# Bulk modulus, linear thermal expansion coefficient at 300 K and lattice parameter a across crystals with the half-Heusler structure

Here are 11 crystals with the half-Heusler structure with their bulk modulus, linear thermal expansion coefficient at 300 K and lattice parameter a. These values come from PET-OMAD-S calculations run in UPET.

```
crystal  bulk modulus (GPa)  linear thermal expansion at 300 K (×10⁻⁶/K)  a (Å)
LiTlGe                41.83                                           23   6.42
MgZnSn                54.61                                           26   6.34
MgCuSb                68.30                                           18   6.16
MgAuSn                72.00                                           17   6.41
InNiBi                81.50                                           14   6.34
YPdBi                 82.48                                           12   6.63
LuAuSn                90.76                                           13   6.57
LuPtSb               101.62                                           11   6.46
HfPdPb               111.83                                           11   6.37
HfNiGe               146.22                                            8   5.79
VRuSi                201.56                                            8   5.65
```

Splitting the table helps here: 3 crystals contain magnesium, with a mean linear thermal expansion coefficient at 300 K of 20 ×10⁻⁶/K, while the others average 12 ×10⁻⁶/K. On the whole, bulk modulus and linear thermal expansion coefficient at 300 K move in opposite directions here. Where the bulk modulus is higher, the linear thermal expansion coefficient at 300 K is usually smaller. For MgZnSn and LiTlGe, the bulk modulus is 54.61 GPa and 41.83 GPa, and the linear thermal expansion coefficient at 300 K is 26 ×10⁻⁶/K and 23 ×10⁻⁶/K. Here the crystal with the higher bulk modulus has the larger linear thermal expansion coefficient at 300 K, against the tendency.